**Volume per atom and density of states near the Fermi level of crystals that contain silver**

Below are volume per atom and density of states near the Fermi level of 13 crystals that contain silver. They come from r2SCAN calculations run in the unnamed plane-wave code. The formula of each crystal fixes its mean atomic mass. The calculations play no part in it.

| crystal | volume per atom (Å³) | DOS within 0.2 eV of the Fermi level (states/eV per atom) | mean atomic mass (u) |
|---|---|---|---|
| AgPtBi2 (P-3m1) | 24.533 | 0.341 | 180.23 |
| AgRe (CsCl type) | 15.502 | 0.905 | 147.04 |
| Ag3Au3Sn2 (R-3m) | 19.187 | 0.238 | 143.99 |
| La2AgAuSb4 (P-4m2) | 26.630 | 0.221 | 133.71 |
| AgPdSn (I4/mmm) | 18.679 | 0.320 | 111.00 |
| CdAg (CsCl type) | 18.688 | 0.245 | 110.14 |
| NiCuAg4Sn2 (Pmm2) | 16.964 | 0.327 | 98.89 |
| GaAgSn (R3m) | 21.250 | 0.365 | 98.77 |
| NiAg2Sn (Pm) | 16.855 | 0.415 | 98.29 |
| Ni3Ag3Sn2 (Pmm2) | 15.678 | 0.565 | 92.14 |
| MnAg (CsCl type) | 16.671 | 0.453 | 81.40 |
| Ag2O (CdI2 type) | 14.204 | 0.585 | 77.25 |
| Ga2Cu3Ag (P3m1) | 13.932 | 0.283 | 72.99 |

- The volume per atom ranges from 13.932 Å³ for Ga2Cu3Ag to 26.630 Å³ for La2AgAuSb4.
- The mean atomic mass and the volume per atom tend to rise together.
- The tendency does not hold for AgRe and GaAgSn. AgRe has a higher mean atomic mass (147.04 u vs. 98.77 u). Its volume per atom is nonetheless smaller (15.502 Å³ vs. 21.250 Å³).